We calculated net spin moment per atom and density of states near the Fermi level for 11 crystals of three elements with optB86b-vdW, using VASP. The table gives the results. Mean atomic masses are taken from the formulas, not from the calculations.

| crystal | net moment per atom (μB) | DOS within 0.2 eV of the Fermi level (states/eV per atom) | mean atomic mass (u) |
|---|---|---|---|
| FeNiPt2 (P4/mmm) | 1.16 | 0.905 | 126 |
| MnGaPt (P6_3/mmc) | 1.14 | 0.596 | 107 |
| Fe2PdPt (P4/mmm) | 1.60 | 0.640 | 103 |
| MgMnBi (half-Heusler) | 1.24 | 0.889 | 96 |
| MnFePd6 (P4/mmm) | 1.09 | 0.747 | 94 |
| Nb2CoRu (P4/mmm) | 0.39 | 1.115 | 86 |
| Zr2FeNi3 (R-3m) | 0.13 | 1.128 | 69 |
| TiNbCo6 (P-6m2) | 0.00 | 1.135 | 62 |
| Mn3SnC (Pm-3m) | 0.61 | 0.775 | 59 |
| Cr2GaCo (Heusler) | 1.35 | 1.218 | 58 |
| MnFeCo6 (P4/mmm) | 1.34 | 1.608 | 58 |

Crystals with a higher mean atomic mass mostly have a lower density of states near the Fermi level. The trend does not hold for FeNiPt2 and MnFePd6. With 126 u against 94 u, the mean atomic mass of FeNiPt2 is higher, while its density of states near the Fermi level, 0.905 states/eV per atom against 0.747 states/eV per atom, is higher.

Likewise, Nb2CoRu combines a higher mean atomic mass than Mn3SnC (86 u versus 59 u) with a higher density of states near the Fermi level (1.115 states/eV per atom versus 0.775 states/eV per atom). The mean atomic mass of Mn3SnC (59 u) is close to that of MnFeCo6 (58 u), yet their density of states near the Fermi level differs clearly, 0.775 states/eV per atom against 1.608 states/eV per atom. The 4 crystals that contain cobalt have a mean density of states near the Fermi level of 1.269 states/eV per atom, the others one of 0.811 states/eV per atom.